## Calculated net spin moments per atom of crystals that contain oxygen

Below are calculated net spin moments per atom for 11 crystals that contain oxygen. The method throughout is LDA (VWN), and the code is FLEUR MaX-R8.1. Keep in mind that the geometries were taken from a PBEsol relaxation done beforehand. The mean atomic mass is not a calculated result. It follows directly from the formula.

```
crystal           mean atomic mass (u)  net moment per atom (μB)
Gd2O3 (P-3m1)                    72.50                      2.80
AlFeBi2O6 (R-3)                  59.68                      0.50
CdNiO2 (R-3m)                    50.78                      0.49
La2AlRuO6 (R-3)                  50.19                      0.09
CeCoO3 (R-3c)                    49.41                      0.20
Sr2NiTeO6 (I4/m)                 45.75                      0.20
Nb2VWO8 (Pmmm)                   45.72                      0.19
MoO2 (P4_2/mnm)                  42.65                      0.00
CoO (R-3m)                       37.47                      0.00
NiO (Cmc2_1)                     37.35                      0.60
FeO (rock salt)                  35.92                      1.99
```

Do not look for a trend between the mean atomic mass and the net spin moment per atom here, because the table does not show one.